Calculated gap between filled and empty levels and maximum atomic spin moment of point defects in crystals that contain nitrogen

Listed below are 21 point defects in crystals that contain nitrogen with their gap between filled and empty levels and maximum atomic spin moment. All values were calculated with r2SCAN, using the unnamed code.

| crystal | crystal structure | defect | gap between filled and empty levels (eV) | max. spin moment of an atom (μB) |
|---|---|---|---|---|
| Zr3Hf3N8 | Imm2 | Zr vacancy (6-fold site), cell of 27 atoms | 0.0 | 0.444 |
| AlGa2N3 | P3m1 | Ti-doped, cell of 48 atoms | 0.0 | 0.582 |
| AlN | wurtzite | Cd-doped, cell of 72 atoms | 0.0 | 0.168 |
| AlGa2In3N6 | Cm | Hg-doped, cell of 36 atoms | 0.0 | 0.228 |
| Sc2GaInN4 | R-3m | Sc vacancy, cell of 31 atoms | 0.0 | 0.439 |
| LiNO3 | R-3c | Li vacancy, cell of 29 atoms | 0.0 | 0.043 |
| ScInN2 | R-3m | 7.69% Ti, +1.6% biaxial strain in the (0001) plane | 0.0 | 0.568 |
| InAlN2 | I-42d | In vacancy, cell of 31 atoms | 0.0 | 0.182 |
| Si2Ge3SnN8 | Pm | N vacancy (site 3 of 8), cell of 41 atoms | 0.3 | 0.065 |
| YSc5In2N8 | R3m | Si-doped, cell of 48 atoms | 0.3 | 0.180 |
| ScAl2GaN4 | Pm | N vacancy (next to 1 Al, 2 Ga and 1 Sc), cell of 31 atoms | 0.4 | 0.087 |
| GaAlN2 | Cm | Ga vacancy (site 1 of 3), cell of 35 atoms | 0.4 | 0.506 |
| Si3N4 | P31c | far pair of Re dopants, cell of 28 atoms | 0.5 | 0.492 |
| Sr6AlGaN6 | P-6 | C-doped, cell of 28 atoms | 0.5 | 0.462 |
| GaN | wurtzite | Eu-doped, cell of 36 atoms | 0.6 | 6.028 |
| SrN6 | Fddd | Si-doped, cell of 42 atoms | 1.0 | 0.214 |
| MgSiN2 | Pna2_1 | Se-doped, cell of 32 atoms | 1.0 | 0.102 |
| Si5GeN8 | R-3m | N interstitial, cell of 29 atoms | 1.3 | 0.320 |
| ZnN6 | C2 | N vacancy (site 8 of 8), cell of 41 atoms | 1.3 | 0.197 |
| Li2PNO2 | Cmc2_1 | 12.5% C | 1.8 | 0.370 |
| Mg2PN3 | Cmc2_1 | Mn-doped, cell of 48 atoms | 2.9 | 4.132 |

The smallest maximum atomic spin moment is that of the Li vacancy in LiNO3, 0.043 μB. The largest is that of Eu-doped GaN, 6.028 μB. The gap between filled and empty levels and the maximum atomic spin moment show no obvious connection here.